# Results for point defects in crystals that contain magnesium: distance to the site's neighbours and change in volume per atom

For this part of the work we calculated the distance to the site's neighbours and change in volume per atom of 12 point defects in crystals that contain magnesium, using MACE-MPA-0 as implemented in MACE 0.3.16, and the results are collected in the table below.

```
crystal	crystal structure	defect	mean distance to neighbours (Å)	change in volume (%)
Mg2Zn4SeS5	P3m1	As-doped, cell of 36 atoms	2.509	1.3
MgS	P6_3mc	Cu-doped, cell of 32 atoms	2.376	-0.5
Mg2Sc6O	Fm-3m	Li-doped, cell of 36 atoms	3.220	-0.4
MgCdO2	P3m1	Ga-doped, cell of 36 atoms	1.923	0.3
MgZn2O3	P3m1	25% Fe	2.030	1.0
MgCdF4	Cmmm	12.5% O, +1.5% biaxial strain in the (010) plane	2.210	-0.9
Mg2SiSnN4	I-4	Ag-doped, cell of 32 atoms	2.247	0.8
MgZnSe2	P-4m2	In-doped, cell of 32 atoms	2.655	0.1
Mg4Te2SeS	Pm	Bi-doped, cell of 32 atoms	2.817	2.4
La2MgGeO6	R-3	Ga-doped, cell of 70 atoms	1.994	0.6
MgZnSi2N4	P2_1	S-doped, cell of 32 atoms	2.178	4.2
K2MgH4	I4/mmm	12.5% O, +3.6% biaxial strain in the (001) plane	1.921	0.8
```

Knowing the change in volume per atom of a crystal in this table tells us little about its distance to the site's neighbours. Of all the entries, S-doped MgZnSi2N4 shows the largest change in volume per atom, namely 4.2 %, and MgCdF4 with 12.5% O the smallest, namely -0.9 %. On average, the change in volume per atom is 1.7 % among the 4 crystals that contain zinc, compared with 0.4 % among the rest of the table.